Band gap, ionisation energy and electron affinity for films with (110) faces

This table holds 14 films with (110) faces. Its columns give the band gap, ionisation energy and electron affinity. All values came from LAK calculations in VASP 6.6.1. We did not relax the structures here. That had been done earlier with PBE.

<table>
<tr><th>crystal</th><th>crystal structure</th><th>film</th><th>band gap (eV)</th><th>ionisation energy (eV)</th><th>electron affinity (eV)</th></tr>
<tr><td>HgSe(110)</td><td>zinc blende</td><td>20.0 Å</td><td>0.2</td><td>5.537</td><td>5.3</td></tr>
<tr><td>SnS(110)</td><td>Pnma</td><td>7.6 Å</td><td>1.4</td><td>5.280</td><td>3.9</td></tr>
<tr><td>MgSe(110)</td><td>rock salt</td><td>9.7 Å</td><td>1.4</td><td>5.105</td><td>3.7</td></tr>
<tr><td>Na6HgPb2O6(110)</td><td>–</td><td>7 Å, Pb at the surface</td><td>1.4</td><td>4.502</td><td>3.1</td></tr>
<tr><td>GaN(110)</td><td>zinc blende</td><td>4.8 Å</td><td>1.5</td><td>5.806</td><td>4.3</td></tr>
<tr><td>GaP(110)</td><td>zinc blende</td><td>9.7 Å</td><td>1.6</td><td>5.746</td><td>4.1</td></tr>
<tr><td>Ge5Sn(110)</td><td>C2/m</td><td>7.9 Å, H-capped</td><td>1.8</td><td>5.034</td><td>3.2</td></tr>
<tr><td>CdSe(110)</td><td>zinc blende</td><td>6.6 Å</td><td>1.9</td><td>5.986</td><td>4.1</td></tr>
<tr><td>NbNO(110)</td><td>I4_1md</td><td>8.4 Å</td><td>2.2</td><td>6.556</td><td>4.4</td></tr>
<tr><td>CdTe(110)</td><td>zinc blende</td><td>4.7 Å</td><td>2.2</td><td>5.574</td><td>3.3</td></tr>
<tr><td>Na2HgO2(110)</td><td>–</td><td>7 Å, Hg at the surface</td><td>2.4</td><td>5.113</td><td>2.8</td></tr>
<tr><td>SiC(110)</td><td>zinc blende</td><td>20.1 Å, H-capped</td><td>2.4</td><td>5.338</td><td>3.0</td></tr>
<tr><td>MgO(110)</td><td>rock salt</td><td>9.0 Å</td><td>2.5</td><td>4.971</td><td>2.5</td></tr>
<tr><td>NaLiCl2(110)</td><td>–</td><td>8 Å, Li at the surface</td><td>5.3</td><td>7.319</td><td>2.1</td></tr>
</table>

- Band gap and electron affinity tended to move in opposite directions. A larger band gap usually came with a smaller electron affinity.
- The tendency failed for NbNO(110) and Na6HgPb2O6(110). NbNO(110) had a larger band gap (2.2 eV against 1.4 eV). But its electron affinity of 4.4 eV was larger than the 3.1 eV of Na6HgPb2O6(110).
- Of all the crystals, HgSe(110) reached the largest electron affinity: 5.3 eV. NaLiCl2(110) had the smallest electron affinity: 2.1 eV.